For 10 crystals of space group I4mm, the density of states near the Fermi level and minimum optical phonon frequency below were calculated with PBE using the unnamed plane-wave code. Mean atomic mass is derived from composition and is not a calculated result.

```
crystal   mean atomic mass (u)  DOS within 0.2 eV of the Fermi level (states/eV per atom)  min. optical phonon at Γ (cm⁻¹)
AlCuAg                      66                                                      0.233                              134
LaAl3Cu                     57                                                      0.288                              105
LaAl3Ag                     66                                                      0.280                               89
LaIrGe3                    110                                                      0.315                               88
LaAl3Pd                     65                                                      0.500                               87
LaAl3Au                     83                                                      0.266                               79
CuAg2Mo2                    94                                                      0.773                               76
LaAl3Pt                     83                                                      0.504                               75
La4BiSb                    148                                                      1.375                               51
HfPtBi                     194                                                      0.460                               36
```

The highest minimum optical phonon frequency belongs to AlCuAg (134 cm⁻¹), the lowest minimum optical phonon frequency to HfPtBi (36 cm⁻¹). As a rule, the minimum optical phonon frequency is lower where the mean atomic mass is higher.

Against this, LaIrGe3 has a higher mean atomic mass than LaAl3Pt (110 u against 83 u) but a higher minimum optical phonon frequency (88 cm⁻¹ against 75 cm⁻¹). Crystals that contain copper (3 in the table) average 105 cm⁻¹ in minimum optical phonon frequency, the remaining ones 72 cm⁻¹. AlCuAg and LaAl3Pd have nearly the same mean atomic mass (66 u and 65 u) but clearly different minimum optical phonon frequency (134 cm⁻¹ and 87 cm⁻¹).